For 8 point defects in crystals that contain oxygen, the maximum atomic spin moment and maximum gap near the Fermi level were calculated with PBE using Quantum ESPRESSO, and the table gives the results.

```
crystal	crystal structure	defect	max. spin moment of an atom (μB)	max. gap near the Fermi level (eV)
NiAs2O6	P-31m	Ni-on-As antisite, cell of 27 atoms	1.64	0.519
Mg2ZnO3	P-3m1	Mg vacancy, cell of 23 atoms	0.27	2.851
MgZnH4O4	–	H vacancy (site 1 of 2), sheet, cell of 19 atoms	0.53	2.352
Al2SiO5	P-1	Zn-doped, cell of 32 atoms	0.23	4.969
HfTiO4	Pmma	6.25% N	0.59	0.554
LiNbO3	R-3	Nb vacancy, cell of 39 atoms	0.81	2.574
Si3GeO8	C2	6.25% N	0.55	3.132
SiO2	P3_221	11.1% Al	0.15	5.399
```

The largest maximum gap near the Fermi level in the table belongs to SiO2 with 11.1% Al, at 5.399 eV, and the smallest to the Ni-on-As antisite in NiAs2O6, at 0.519 eV. Where the maximum gap near the Fermi level is larger, the maximum atomic spin moment is usually smaller. Compare the Nb vacancy in LiNbO3 with the H vacancy in MgZnH4O4: the maximum gap near the Fermi level is 2.574 eV against 2.352 eV, while the maximum atomic spin moment is 0.81 μB against 0.53 μB, so the Nb vacancy in LiNbO3 has the larger maximum atomic spin moment despite the larger maximum gap near the Fermi level. Of the crystals listed, 3 contain silicon. Their mean maximum gap near the Fermi level is 4.500 eV, while that of the others is 1.770 eV.